Calculated effective electron mass and Young's modulus for crystals that contain selenium

We use VASP 6.6.1 with r2SCAN to calculate the effective electron mass and Young's modulus of 6 crystals that contain selenium. The table shows the results.

| crystal | electron mass (mₑ) | Young's modulus (GPa) |
|---|---|---|
| AlGa2Cd3As3Se3 (Cm) | 0.07 | 74.09 |
| CaMgInAgSe4 (I-4) | 0.19 | 27.17 |
| Cd4SeS3 (P-43m) | 0.13 | 45.33 |
| MgCdHgSe3 (P3m1) | 0.08 | 42.01 |
| Ga4SeC2S (I-4) | 0.30 | 168.01 |
| Y2Se3 (Immm) | 0.44 | 66.84 |

Of all the crystals here, Y2Se3 shows the largest effective electron mass, at 0.44 mₑ, while AlGa2Cd3As3Se3 shows the smallest effective electron mass, at 0.07 mₑ. In this table, the Young's modulus and the effective electron mass show no clear relation. Taking the 3 crystals that contain cadmium as one group, we obtain a mean effective electron mass of 0.09 mₑ. The other crystals give 0.31 mₑ.